Using PBEsol in VASP, the substitution energy, distance to the site's neighbours and change in volume per atom were calculated for 11 arsenic-doped crystals, and these values make up the table below.

```json
[
  {"crystal": "Ga3P2N", "crystal structure": "P3m1", "defect": "As-doped, cell of 24 atoms", "substitution energy (eV)": -0.80, "mean distance to neighbours (Å)": 2.4377, "change in volume (%)": 5.02},
  {"crystal": "Hf2Ge", "crystal structure": "I4/mcm", "defect": "As-doped, cell of 24 atoms", "substitution energy (eV)": -0.51, "mean distance to neighbours (Å)": 2.7683, "change in volume (%)": -0.20},
  {"crystal": "Au2P3", "crystal structure": "C2/m", "defect": "As-doped, cell of 30 atoms", "substitution energy (eV)": 0.16, "mean distance to neighbours (Å)": 2.3670, "change in volume (%)": 0.91},
  {"crystal": "CoPdSi", "crystal structure": "P-62m", "defect": "As-doped, cell of 27 atoms", "substitution energy (eV)": 0.78, "mean distance to neighbours (Å)": 2.3914, "change in volume (%)": 0.77},
  {"crystal": "CdSn2Te2Se", "crystal structure": "P3m1", "defect": "As-doped, cell of 24 atoms", "substitution energy (eV)": 0.95, "mean distance to neighbours (Å)": 2.8647, "change in volume (%)": -0.97},
  {"crystal": "HfSnTe2S2", "crystal structure": "Imma", "defect": "As-doped, cell of 24 atoms", "substitution energy (eV)": 0.96, "mean distance to neighbours (Å)": 2.6748, "change in volume (%)": -2.25},
  {"crystal": "Pt2MoSi3", "crystal structure": "Pmc2_1", "defect": "As-doped, cell of 24 atoms", "substitution energy (eV)": 1.15, "mean distance to neighbours (Å)": 2.6333, "change in volume (%)": 1.02},
  {"crystal": "PtS", "crystal structure": "P4_2/mmc", "defect": "As-doped, −1% biaxial strain in the (001) plane, cell of 32 atoms", "substitution energy (eV)": 1.27, "mean distance to neighbours (Å)": 2.3708, "change in volume (%)": 0.91},
  {"crystal": "MgTe", "crystal structure": "Imm2", "defect": "As-doped, +0.5% biaxial strain in the (110) plane, cell of 32 atoms", "substitution energy (eV)": 2.07, "mean distance to neighbours (Å)": 2.5874, "change in volume (%)": -1.30},
  {"crystal": "Cd3SeS2", "crystal structure": "P3m1", "defect": "As-doped, cell of 24 atoms", "substitution energy (eV)": 2.21, "mean distance to neighbours (Å)": 2.5837, "change in volume (%)": 0.90},
  {"crystal": "HfIrRu2O8", "crystal structure": "Immm", "defect": "As-doped, cell of 24 atoms", "substitution energy (eV)": 5.11, "mean distance to neighbours (Å)": 2.3553, "change in volume (%)": 5.82}
]
```

In most cases, the crystals with a larger distance to the site's neighbours are the ones whose change in volume per atom is smaller, so the two properties tend to change in opposite directions. One exception can be seen when comparing As-doped Pt2MoSi3 with As-doped CoPdSi. Although As-doped Pt2MoSi3 has the larger distance to the site's neighbours (2.6333 Å against 2.3914 Å), its change in volume per atom of 1.02 % is larger than that of As-doped CoPdSi, which is 0.77 %. Of all the crystals in the table, As-doped HfIrRu2O8 has the largest change in volume per atom at 5.82 %, while As-doped HfSnTe2S2 has the smallest change in volume per atom at −2.25 %. A mean change in volume per atom of −1.51 % is found for the 3 crystals that contain tellurium, against 1.89 % for all the others. Although the distance to the site's neighbours of As-doped PtS (2.3708 Å) is almost equal to that of As-doped HfIrRu2O8 (2.3553 Å), the two crystals differ clearly in change in volume per atom, with 0.91 % and 5.82 %. The defects are taken to be neutral, and their energies are given for atoms exchanged with the pure elements.